This table collects the calculated longitudinal speed of sound, elastic constant C33, Young's modulus and mean nearest-neighbour distance of 8 crystals of space group I4/mmm that contain copper. All values come from r2SCAN calculations carried out in the unnamed code.

```
crystal     longitudinal speed of sound (km/s)  C33 (GPa)  Young's modulus (GPa)  mean nearest-neighbour distance (Å)
Al4Co2CuRu                                7.11     250.57                  280.1                                 2.46
V7Cu                                      6.16     261.99                  130.1                                 2.53
Zn2AlCu5                                  5.06     156.85                  128.9                                 2.56
NiCu2Pt                                   4.66     249.00                  157.7                                 2.58
Cu2PtRh                                   4.63     220.21                  156.8                                 2.61
AlCd2Cu5                                  4.60     144.16                  119.3                                 2.56
BaCu2S2                                   4.49     121.06                   83.7                                 2.57
CuPt8                                     4.27     335.53                  216.0                                 2.71
```

Crystals with a larger mean nearest-neighbour distance tend to have a lower longitudinal speed of sound. NiCu2Pt is an exception: its mean nearest-neighbour distance is larger than that of AlCd2Cu5 (2.58 Å against 2.56 Å), yet its longitudinal speed of sound is higher (4.66 km/s against 4.60 km/s). Another exception is found for Cu2PtRh and BaCu2S2. Of the two, Cu2PtRh has the larger mean nearest-neighbour distance, at 2.61 Å against 2.57 Å, but its longitudinal speed of sound (4.63 km/s) is higher than that of BaCu2S2 (4.49 km/s). The mean nearest-neighbour distance ranges from 2.46 Å for Al4Co2CuRu to 2.71 Å for CuPt8.